Calculated volume per atom, formation energy and maximum atomic spin moment for a set of crystals that contain vanadium

For 11 crystals that contain vanadium, the volume per atom, formation energy and maximum atomic spin moment were computed with PBE in VASP. The table shows them. The mean atomic masses are taken from the formulas and were not calculated.

```
crystal              volume per atom (Å³)  formation energy (eV/atom)  mean atomic mass (u)  max. spin moment of an atom (μB)
NbV3Ni2B (Fd-3m)                    12.81                       −0.13                  53.4                              0.43
LaVCuGe (Pnma)                      20.50                       −0.09                  81.5                              2.23
V6Al8Ga8Pt7 (Fm-3m)                 15.61                       −0.48                  84.3                              1.36
VSn3TeS7 (R3m)                      24.62                       −0.39                  63.3                              0.99
VPbSeO2 (P4/mmm)                    16.20                       −1.20                  73.8                              1.15
VFe2Sn (Ama2)                       14.51                        0.03                  70.3                              2.23
VCr4P3 (I4/mcm)                     11.58                       −0.48                  44.0                              0.80
V6Al16Rh7 (I4/mmm)                  14.96                       −0.56                  50.3                              1.83
V2CrB (Pnma)                        10.98                       −0.27                  41.2                              0.00
ScV5Si5 (C2/m)                      13.77                       −0.61                  40.0                              0.00
V2AgPd2 (Cmcm)                      15.23                        0.04                  84.5                              1.27
```

As a tendency, a higher mean atomic mass goes with a larger maximum atomic spin moment. Not every pair follows the tendency. V2AgPd2 has a higher mean atomic mass than VFe2Sn (84.5 u against 70.3 u), yet its maximum atomic spin moment of 1.27 μB is smaller than the 2.23 μB of VFe2Sn. VPbSeO2 and V6Al16Rh7 do not fit the tendency either. With 73.8 u, the mean atomic mass of VPbSeO2 is higher than the 50.3 u of V6Al16Rh7, but the maximum atomic spin moment of VPbSeO2 is smaller, at 1.15 μB against 1.83 μB. Volumes from PBE are usually slightly larger than measured ones, which makes the densities slightly too low.